Crystals of space group Pm-3m that contain oxygen: lattice parameter a, shear modulus and elastic constant C12

This entry collects 8 crystals of space group Pm-3m that contain oxygen. For each one, the lattice parameter a, shear modulus and elastic constant C12 were calculated with PET-OMAD-S, and the runs were done in UPET.

| crystal | a (Å) | shear modulus (GPa) | C12 (GPa) |
|---|---|---|---|
| TaO | 4.1871 | 149 | 137.81 |
| NbO | 4.1932 | 117 | 117.37 |
| Mg3ZnO4 | 4.2313 | 113 | 114.59 |
| Sc3AlO | 4.3383 | 68 | 54.51 |
| Sc3GaO | 4.2989 | 64 | 59.12 |
| Sc3InO | 4.3904 | 60 | 62.94 |
| Sr3PbO | 5.1163 | 36 | 22.44 |
| Ba3PbO | 5.4300 | 24 | 23.62 |

- As a rough rule in this set, the higher the shear modulus, the smaller the lattice parameter a, with some pairs breaking the pattern.
- Compare Sc3AlO with Sc3GaO. The shear modulus is 68 GPa for Sc3AlO and 64 GPa for Sc3GaO, so Sc3AlO has the higher shear modulus. Even so, its lattice parameter a is larger: 4.3383 Å against 4.2989 Å.
- The highest shear modulus in the table belongs to TaO, at 149 GPa. At the other end, Ba3PbO has the lowest shear modulus, at 24 GPa.
- The shear modulus declines steadily through Sc3AlO 68 GPa, Sc3GaO 64 GPa, Sc3InO 60 GPa, where only one element changes, each time to the next one down the same group.